Calculated values of the density and lattice parameter a are reported for 14 crystals with the hcp structure. VASP 6.6.1 was used throughout, with LAK as the method.

```
crystal  density (g/cm³)  a (Å)
Os                22.125   2.76
Ir                21.706   2.76
Re                20.621   2.77
W                 18.384   2.76
Au                16.941   2.99
Ru                11.933   2.74
Tc                11.014   2.77
Mo                 9.510   2.76
Cu                 8.635   2.59
Zn                 7.159   2.68
Al                 2.817   2.82
Be                 1.889   2.27
Mg                 1.810   3.17
Li                 0.549   3.09
```

Of all entries, Mg shows the largest lattice parameter a (3.17 Å) and Be the smallest (2.27 Å). Within this set, the density and the lattice parameter a appear to be unrelated.